**Crystals that contain nickel: net spin moment per atom, density of states near the Fermi level and Fermi velocity**

Listed here are 14 crystals that contain nickel with their net spin moment per atom, density of states near the Fermi level and Fermi velocity, all calculated at the r2SCAN level using VASP.

| crystal | net moment per atom (μB) | DOS within 0.2 eV of the Fermi level (states/eV per atom) | mean Fermi velocity (×10⁵ m/s) |
|---|---|---|---|
| ErNiSb (half-Heusler) | 1.0 | 2.1 | 0.2 |
| TmNiSb (half-Heusler) | 0.6 | 2.9 | 0.5 |
| CoNi2Si (Heusler) | 0.5 | 1.3 | 2.2 |
| CoNi2Mo (F-43m) | 0.5 | 0.8 | 2.5 |
| FeNi2Pt (P-3m1) | 1.2 | 1.1 | 3.0 |
| GaNi3 (Cu3Au type) | 0.2 | 0.6 | 3.1 |
| NiPt2Ru (Heusler) | 0.7 | 1.1 | 3.2 |
| Co2NiIr (P4/mmm) | 1.4 | 0.9 | 3.5 |
| Co2Ni (CdI2 type) | 1.4 | 0.9 | 3.6 |
| NbCo2Ni (P4/mmm) | 0.2 | 0.3 | 3.6 |
| FeNiPt2 (P3m1) | 1.1 | 0.9 | 3.6 |
| FeNi (R-3m) | 1.7 | 0.9 | 3.7 |
| CoNiCuIr (P3m1) | 0.8 | 0.8 | 3.9 |
| MnNi2Hg (Heusler) | 1.3 | 0.4 | 6.2 |

MnNi2Hg has the highest Fermi velocity in the table (6.2 ×10⁵ m/s), and ErNiSb the lowest Fermi velocity (0.2 ×10⁵ m/s). In most cases a crystal with a higher Fermi velocity has a lower density of states near the Fermi level. The tendency does not hold for FeNi against GaNi3: the Fermi velocity is higher for FeNi (3.7 ×10⁵ m/s against 3.1 ×10⁵ m/s), whereas its density of states near the Fermi level is higher (0.9 states/eV per atom against 0.6 states/eV per atom).